### Calculated band gap, mean nearest-neighbour distance and effective electron mass for crystals that contain oxygen

The table below lists the band gap, mean nearest-neighbour distance and effective electron mass of 6 crystals that contain oxygen, all calculated with LDA in VASP 6.6.1.

| crystal | structure | band gap (eV) | mean nearest-neighbour distance (Å) | electron mass (mₑ) |
|---|---|---|---|---|
| CsLaO2 | P4mm | 1.17 | 2.410 | 0.689 |
| LuGaO3 | R3c | 3.71 | 1.974 | 0.380 |
| NbCuO3 | R-3c | 0.38 | 1.938 | 0.502 |
| Al3BiO6 | R3 | 2.66 | 1.913 | 0.598 |
| TaAlSiGeO8 | I-4m2 | 3.73 | 1.724 | 0.923 |
| GaPO4 | P3_121 | 4.70 | 1.580 | 0.492 |

The mean nearest-neighbour distance and the band gap broadly move in opposite directions: a larger mean nearest-neighbour distance usually comes with a smaller band gap. CsLaO2 and NbCuO3 run against this tendency. Although the mean nearest-neighbour distance of CsLaO2 is larger, 2.410 Å as against 1.938 Å, its band gap (1.17 eV) is larger than that of NbCuO3 (0.38 eV). CsLaO2 stands out with the largest mean nearest-neighbour distance, 2.410 Å, whereas the smallest value, 1.580 Å, is found for GaPO4.